**Table of bulk modulus, mean nearest-neighbour distance, Young's modulus and Debye temperature for crystals that contain phosphorus**

For 15 crystals that contain phosphorus, bulk modulus, mean nearest-neighbour distance, Young's modulus and Debye temperature as calculated with PET-OMat-S using UPET.

| crystal | structure | bulk modulus (GPa) | mean nearest-neighbour distance (Å) | Young's modulus (GPa) | elastic Debye temperature (K) |
|---|---|---|---|---|---|
| TiPN3 | Amm2 | 176.7 | 1.7068 | 194 | 692 |
| AlGa6P4N3 | R3m | 93.0 | 2.1221 | 139 | 462 |
| GaFe2P | P2_1 | 153.2 | 2.2474 | 215 | 491 |
| TaNbP8 | P4/mmm | 107.4 | 2.3154 | 153 | 444 |
| Pt2BiP3 | P2_1 | 139.3 | 2.3755 | 182 | 328 |
| In3P2N | P3m1 | 68.7 | 2.3840 | 83 | 293 |
| AlGa2In3P6 | P31m | 66.7 | 2.4321 | 95 | 350 |
| Hf5P4C | I4/m | 141.8 | 2.4396 | 211 | 372 |
| Ga3InSbP3 | Pmm2 | 59.2 | 2.4577 | 86 | 311 |
| Li5HfP3 | C2/c | 46.2 | 2.5247 | 77 | 397 |
| Ga2AsP | R-3m | 77.5 | 2.6015 | 80 | 295 |
| In4SbAsP2 | I-42m | 48.3 | 2.6444 | 63 | 238 |
| Mg6SbAs2P | Fmm2 | 43.2 | 2.6553 | 65 | 335 |
| Sc2BiP | R-3m | 73.8 | 2.7394 | 64 | 234 |
| In6Sb5P | Pmm2 | 39.5 | 2.7776 | 51 | 197 |

Mostly, a crystal with a larger mean nearest-neighbour distance has a lower Debye temperature. Li5HfP3 and Pt2BiP3 go against this. Li5HfP3 has the larger mean nearest-neighbour distance (2.5247 Å against 2.3755 Å) but a higher Debye temperature (397 K against 328 K).